Results for crystals of space group Cm: Young's modulus, formation energy and static permittivity

I ran PBE calculations in VASP for 13 crystals of space group Cm, and the table gives the resulting Young's modulus, formation energy and static permittivity.

| crystal | Young's modulus (GPa) | formation energy (eV/atom) | static relative permittivity |
|---|---|---|---|
| CsRbNa2H4O4 | 12 | -1.266 | 8.98 |
| Al4As3P | 104 | -0.518 | 11.28 |
| Sc2SiGeO7 | 157 | -2.850 | 11.82 |
| Al5GaAs4P2 | 106 | -0.504 | 11.75 |
| Al2AsP | 109 | -0.555 | 10.98 |
| Zn3CdSeS3 | 68 | -0.726 | 9.83 |
| La4S5O | 63 | -2.379 | 20.21 |
| Al3Ga2InP6 | 113 | -0.486 | 11.84 |
| ScAl2GaN4 | 207 | -1.159 | 10.73 |
| Sc2AlInN4 | 305 | -1.075 | 47.74 |
| Y2SiGeO7 | 138 | -2.934 | 10.37 |
| Sc2TiSiO7 | 151 | -3.235 | 12.74 |
| NaZrTiBiO6 | 61 | -2.473 | 18.75 |

In terms of Young's modulus, Sc2AlInN4 was at the top with 305 GPa and CsRbNa2H4O4 at the bottom with 12 GPa. In this table the Young's modulus and the static permittivity showed no clear relation. Taking only the 4 crystals that contain scandium, I got a mean Young's modulus of 205 GPa. The others gave a mean of 86 GPa.